I calculated the work function, mean nearest-neighbour distance and density of states near the Fermi level of 9 films that contain nickel with PBE, using CP2K, and put the results in the table below.

```
crystal         crystal structure                     film  work function (eV)  mean nearest-neighbour distance (Å)  DOS within 0.2 eV of the Fermi level (states/eV per atom)
NiGe(001)                       –  12 Å, Ge at the surface                4.19                                 2.36                                                       0.45
AlNi2Si(110)                    –   8 Å, Si at the surface                4.91                                 2.45                                                       0.47
Al2Ni(001)                   Immm                   16.0 Å                3.98                                 2.56                                                       0.48
ZnNi(110)                  P4/mmm                    7.7 Å                4.51                                 2.49                                                       0.49
LaNi2As2(100)              P4/nmm                    6.4 Å                3.81                                 2.51                                                       0.69
AlNiPtAs(100)              Pmn2_1                    5.6 Å                4.90                                 2.41                                                       0.72
Ni3Te2S(10-10)                  –   10 Å, S at the surface                5.17                                 2.53                                                       0.73
Hf2NiRu(110)              Heusler                    4.5 Å                3.83                                 2.59                                                       0.76
NiPtRu2(110)                 P4mm                    5.7 Å                4.99                                 2.57                                                       1.29
```

Crystals with a higher density of states near the Fermi level mostly have a larger mean nearest-neighbour distance as well, though not in every case. I'd point to AlNiPtAs(100) and Al2Ni(001) as one exception. The density of states near the Fermi level is 0.72 states/eV per atom for AlNiPtAs(100) and 0.48 states/eV per atom for Al2Ni(001), while the mean nearest-neighbour distance is 2.41 Å for AlNiPtAs(100) and 2.56 Å for Al2Ni(001), so the mean nearest-neighbour distance of AlNiPtAs(100) is smaller despite its higher density of states near the Fermi level.